The density and mean nearest-neighbour distance of crystals that contain chlorine

Calculations with PET-OMat-S+D3(BJ) in UPET provide the density and mean nearest-neighbour distance of 15 crystals that contain chlorine, which are set out in the table below. It should be kept in mind that the mean atomic mass is determined by the formula and is not an outcome of the calculations.

\begin{tabular}{lrrr}
\hline
crystal & mean atomic mass (u) & density (g/cm³) & mean nearest-neighbour distance (Å) \\
\hline
Cs2ScTlCl6 (Fm-3m) & 72.79 & 3.59 & 2.83 \\
BiSeCl (Pnma) & 107.80 & 6.52 & 2.83 \\
CsSrCl3 (P1) & 65.38 & 3.00 & 3.05 \\
CuCl2 (C2/m) & 44.82 & 3.54 & 2.28 \\
Cs3BrCl2 (Immm) & 91.59 & 3.43 & 3.49 \\
LiCl (rock salt) & 21.20 & 2.22 & 2.51 \\
CsRbAl2BrCl5 (Imm2) & 52.95 & 3.05 & 2.68 \\
LuBi2ClO4 (P4/mmm) & 86.55 & 8.89 & 2.38 \\
LiAlCl4 (P-4m2) & 29.29 & 2.49 & 2.32 \\
CsLuCl4 (P4\_2/nmc) & 74.95 & 3.20 & 2.62 \\
CuH4Cl2O2 (Pmna) & 18.94 & 2.66 & 1.34 \\
Zr2BrN2Cl (Pmm2) & 54.30 & 4.42 & 2.32 \\
Cs2Ca2BrCl5 (I4/mmm) & 60.31 & 3.10 & 2.94 \\
RbCl (rock salt) & 60.46 & 2.81 & 3.29 \\
CdCl2 (R-3m) & 61.10 & 4.03 & 2.66 \\
\hline
\end{tabular}

- Within this set, LuBi2ClO4 has the highest density, at 8.89 g/cm³, whereas LiCl has the lowest density, at 2.22 g/cm³.
- Looking across the table, the mean atomic mass is mostly higher where the density is higher, even if this does not hold for every pair of crystals.
- An exception can be seen in CuCl2 compared with CsSrCl3, since CuCl2 has a higher density (3.54 g/cm³ as opposed to 3.00 g/cm³) but a lower mean atomic mass (44.82 u as opposed to 65.38 u).
- That CsSrCl3 is less dense than CuCl2 even though its atoms are heavier is explained by the room they occupy: 36.186 Å³ per atom in CsSrCl3, compared with 21.015 Å³ in CuCl2.